The table below lists the density of states near the Fermi level and change in volume per atom of 9 point defects in crystals that contain oxygen, which I calculated with PBEsol in the unnamed plane-wave code.

```
crystal     crystal structure                      defect  DOS within 0.4 eV of the Fermi level (states/eV per atom)  change in volume (%)
Sr2FeCuSO3             P4/nmm                       25% Y                                                        0.3                  -2.9
TiIrO4                   Cmmm  Al-doped, cell of 24 atoms                                                        0.4                  -2.1
In2CuO4                spinel  Ge-doped, cell of 28 atoms                                                        0.5                  -1.9
FeRuBi2O6                  R3  Ni-doped, cell of 40 atoms                                                        0.6                  -0.6
Ca3InO                  Pm-3m                    4.17% Na                                                        0.6                  -0.1
Ba3TiTa2O9              P-3m1   S-doped, cell of 45 atoms                                                        0.2                   2.5
CaCuO2                 P4/mmm  Te-doped, cell of 32 atoms                                                        0.1                   3.8
CaNi4O8                  R-3m  Ag-doped, cell of 26 atoms                                                        0.5                   4.6
TiO                     P-62m                    16.7% Pb                                                        0.4                  16.5
```

The changes in volume per atom show no clear dependence on the densities of states near the Fermi level in this table.